Below are elastic constant C12 and mean nearest-neighbour distance of 11 crystals that contain aluminium. None of the values is measured. They were computed in UPET 0.3.1 with PET-OMat-S.

```json
[
  {"crystal": "Hf6AlSiC4 (P-6m2)", "C12 (GPa)": 91, "mean nearest-neighbour distance (Å)": 2.37},
  {"crystal": "Al4NiRu (R-3m)", "C12 (GPa)": 90, "mean nearest-neighbour distance (Å)": 2.48},
  {"crystal": "AlGa2P2N (P3m1)", "C12 (GPa)": 57, "mean nearest-neighbour distance (Å)": 2.15},
  {"crystal": "NbAlC2 (P-6)", "C12 (GPa)": 155, "mean nearest-neighbour distance (Å)": 2.09},
  {"crystal": "AlInCo6N2 (P4/mmm)", "C12 (GPa)": 114, "mean nearest-neighbour distance (Å)": 2.04},
  {"crystal": "AlCoCu2 (P4mm)", "C12 (GPa)": 155, "mean nearest-neighbour distance (Å)": 2.45},
  {"crystal": "TiNbAl2Co4 (R-3m)", "C12 (GPa)": 107, "mean nearest-neighbour distance (Å)": 2.53},
  {"crystal": "Ti2AlSn (P6_3/mmc)", "C12 (GPa)": 130, "mean nearest-neighbour distance (Å)": 2.86},
  {"crystal": "HfAlC2 (P4/mmm)", "C12 (GPa)": 97, "mean nearest-neighbour distance (Å)": 2.21},
  {"crystal": "Al6CoPtIr4 (P4/mmm)", "C12 (GPa)": 123, "mean nearest-neighbour distance (Å)": 2.59},
  {"crystal": "LuAlNiRe (F-43m)", "C12 (GPa)": 109, "mean nearest-neighbour distance (Å)": 2.75}
]
```

Knowing the mean nearest-neighbour distance of a crystal here says little about its elastic constant C12. By mean nearest-neighbour distance, Al4NiRu and AlCoCu2 are almost equal, at 2.48 Å and 2.45 Å. By elastic constant C12, they are not, at 90 GPa and 155 GPa.